The table covers 11 point defects in crystals that contain oxygen. Their change in volume per atom, maximum gap near the Fermi level, distance to the site's neighbours and maximum atomic spin moment were not measured but calculated, using PBE as implemented in VASP.

| crystal | crystal structure | defect | change in volume (%) | max. gap near the Fermi level (eV) | mean distance to neighbours (Å) | max. spin moment of an atom (μB) |
|---|---|---|---|---|---|---|
| SnSiO4 | P2 | In-doped, cell of 36 atoms | 0.9 | 2.470 | 2.04 | 0.155 |
| YAlO3 | R-3c | 25% Ba | 4.7 | 4.649 | 2.57 | 0.201 |
| SiO2 | C2 | 12.5% Ag | −1.9 | 3.553 | 1.98 | 0.161 |
| MgZnO2 | R3m | Mn-doped, cell of 28 atoms | 0.6 | 0.660 | 2.05 | 4.315 |
| HfO2 | P4_2/nmc | 6.25% N, +1% biaxial strain in the (001) plane | −0.4 | 3.090 | 2.09 | 0.433 |
| Y2O3 | P-3m1 | As-doped, +1% biaxial strain in the (0001) plane, cell of 30 atoms | 3.6 | 2.333 | 2.79 | 0.328 |
| Zr3HfO8 | I-42m | Y-doped, cell of 24 atoms | 2.6 | 4.114 | 2.27 | 0.100 |
| Ca2WMoO8 | I-4 | Y-doped, cell of 24 atoms | −2.3 | 3.375 | 2.40 | 0.334 |
| ZrHfTi2O8 | Pm | N-doped, cell of 24 atoms | 0.9 | 1.926 | 1.97 | 0.518 |
| MgO2 | Pa-3 | 6.25% Cl | 6.5 | 1.279 | 2.17 | 0.545 |
| YScTa2O8 | P2 | P-doped, cell of 24 atoms | 3.4 | 1.465 | 2.46 | 0.317 |

In most pairs of crystals, the one with the larger maximum gap near the Fermi level had the smaller maximum atomic spin moment. HfO2 with 6.25% N and P-doped YScTa2O8 did not fit this. The maximum gap near the Fermi level of HfO2 with 6.25% N was larger (3.090 eV against 1.465 eV), but its maximum atomic spin moment, 0.433 μB, was larger than the 0.317 μB of P-doped YScTa2O8.

Likewise, YAlO3 with 25% Ba had a larger maximum gap near the Fermi level than In-doped SnSiO4, 4.649 eV compared with 2.470 eV. Its maximum atomic spin moment, at 0.201 μB, was nevertheless larger than the 0.155 μB recorded for In-doped SnSiO4. The maximum gap near the Fermi level ranged from 0.660 eV for Mn-doped MgZnO2 to 4.649 eV for YAlO3 with 25% Ba.